**Point defects in crystals that contain arsenic: density of states near the Fermi level and maximum shift of a host atom**

The following values of the density of states near the Fermi level and maximum shift of a host atom refer to 12 point defects in crystals that contain arsenic and were obtained from PBE calculations performed with VASP.

```
crystal	crystal structure	defect	DOS within 0.4 eV of the Fermi level (states/eV per atom)	max. shift of a host atom (Å)
NiAs	NiAs type	Ni-on-As antisite, cell of 32 atoms	0.67	0.1
SrPd2As2	I4/mmm	Pd vacancy, cell of 24 atoms	0.47	0.0
Mg3Cu3As4	P-43m	Mg interstitial, cell of 41 atoms	0.42	2.6
BaRu2As2	I4/mmm	Ba interstitial, cell of 26 atoms	0.38	0.9
Sn4As3	R-3m	Sn interstitial, cell of 29 atoms	0.34	0.3
In3SbAsN	P3m1	N interstitial, cell of 25 atoms	0.26	0.9
Ga4AsPN2	P3m1	Ga vacancy (next to 3 N), cell of 31 atoms	0.23	0.4
AlGa3As2N2	P3m1	As interstitial, cell of 33 atoms	0.18	1.1
Al2Ga2AsN3	P3m1	Al-on-As antisite, cell of 32 atoms	0.16	0.2
Ga4SbAs2P	P3m1	P vacancy, cell of 31 atoms	0.11	0.6
InBSbAs	P3m1	Sb-on-As antisite, cell of 36 atoms	0.11	0.1
AlInSbAs	R3m	In-on-Al antisite, cell of 28 atoms	0.07	0.2
```

Within this table, the density of states near the Fermi level and the maximum shift of a host atom show no clear relation to each other. At the upper end of the density of states near the Fermi level values stands the Ni-on-As antisite in NiAs, with 0.67 states/eV per atom. At the lower end stands the In-on-Al antisite in AlInSbAs, with 0.07 states/eV per atom. For the subset of 4 crystals that contain antimony, the average density of states near the Fermi level amounts to 0.14 states/eV per atom, whereas the other crystals give an average of 0.36 states/eV per atom.